**Band gap and formation energy in a set of crystals that contain beryllium**

The table covers 10 crystals that contain beryllium. Its columns give the band gap and formation energy, computed with PBE in Quantum ESPRESSO. Bear in mind that the mean atomic mass is not a computed value. The formula fixes it.

\begin{tabular}{lrrrr}
\hline
crystal & structure & mean atomic mass (u) & band gap (eV) & formation energy (eV/atom) \\
\hline
MnBe12 & I4/mmm & 12.5 & 0.00 & -0.062 \\
Be2AlNi3 & P-3m1 & 36.8 & 0.00 & -0.459 \\
Be3BiSb & Pmm2 & 71.6 & 0.00 & 0.421 \\
Be6BiAsP2 & Fmm2 & 40.0 & 0.00 & 0.022 \\
HfBe12 & I4/mmm & 22.0 & 0.00 & -0.150 \\
BeAlNi2 & Heusler & 38.3 & 0.00 & -0.491 \\
CaBe2Ge2 & P4/nmm & 40.7 & 0.00 & -0.266 \\
Be2Cd2TeSe3 & Pmm2 & 75.9 & 0.80 & -0.544 \\
ZnBe3O4 & Amm2 & 19.6 & 3.59 & -2.291 \\
BeO & P4\_2/mnm & 12.5 & 7.10 & -2.735 \\
\hline
\end{tabular}

Of all the crystals here, Be3BiSb has the highest formation energy: 0.421 eV/atom. At the other end sits BeO, with −2.735 eV/atom. Compare the band gap with the formation energy. In most cases the crystal whose band gap is larger has the lower formation energy.

PBE usually gives band gaps that are smaller than those measured.